For this part of the report, 8 crystals of space group P4/mmm that contain bromine were calculated with PBEsol in GPAW, and their bulk modulus, lattice parameter a and band gap are given in the table.

```
crystal,bulk modulus (GPa),a (Å),band gap (eV)
CsPbBr2Cl,22.9,5.89,1.4
CsSnBrCl2,25.1,5.51,0.2
CsScBr2Cl,34.9,5.36,0.0
CsScBrCl2,37.5,5.07,0.0
BaNa2BrN,30.5,4.78,0.0
Tl2IBr,19.3,4.76,1.4
Cs3I2Br,13.7,4.42,3.8
Tl2BrF,23.8,4.39,1.2
```

Of all the crystals in the table, CsScBrCl2 had the highest bulk modulus (37.5 GPa), and Cs3I2Br had the lowest bulk modulus (13.7 GPa). Crystals with a larger band gap tended to have a lower bulk modulus.